**Crystals of three elements and their calculated maximum atomic spin moments**

For 10 crystals of three elements, the maximum atomic spin moments were obtained from r2SCAN calculations in VASP and are collected in the following table. Prior to these calculations, all structures were relaxed at the PBE+U level. Unlike the other columns, the mean atomic mass is determined by the composition alone and was not calculated.

```
crystal    structure  max. spin moment of an atom (μB)  mean atomic mass (u)
Rb3V3O8        P-3m1                              1.77                    38
Sr6V5O15          P1                              1.48                    39
Fe3BiF12       Im-3m                              4.30                    38
CaCo2O4         Pnma                              0.00                    32
VPb2O4      P4_2/mbc                              1.04                    76
Ca2Mn7F18        P-1                              4.62                    30
Li2CoF5         C2/c                              3.23                    21
CdFe5O8        I-4m2                              4.08                    37
Mn2Te3O8        C2/c                              4.54                    48
Fe3PO7           R3m                              4.04                    28
```

No consistent trend linking the maximum atomic spin moment to the mean atomic mass can be identified from the values listed. The maximum atomic spin moment ranges from 0.00 μB for CaCo2O4 to 4.62 μB for Ca2Mn7F18.